Crystals with the zinc-blende structure compared by minimum direct gaps

The table lists the minimum direct gaps of 12 crystals with the zinc-blende structure, calculated with PBEsol in FLEUR MaX-R8.1. Each structure was first relaxed with r2SCAN. Mean atomic mass comes from the formula, not from the calculations.

```
crystal	minimum direct gap (eV)	mean atomic mass (u)
ZnTe	1.13	96.49
GaN	1.68	41.87
SiSn	0.55	73.40
ZnSe	1.18	72.18
AlSb	1.40	74.37
MgSe	2.52	51.64
CdS	0.95	72.23
BP	3.37	20.89
GaP	1.75	50.35
CdTe	0.55	120.00
MgO	3.55	20.15
AlP	3.12	28.98
```

In the series BP 3.37 eV, AlP 3.12 eV, GaP 1.75 eV, one element moves down its group and the minimum direct gap falls at each step. Broadly, minimum direct gap and mean atomic mass run opposite, so a larger minimum direct gap usually means a lower mean atomic mass. The trend fails for ZnTe against SiSn. With the larger minimum direct gap (1.13 eV against 0.55 eV), ZnTe has the higher mean atomic mass (96.49 u against 73.40 u). The 3 crystals that contain phosphorus have a mean minimum direct gap of 2.75 eV, the others one of 1.50 eV.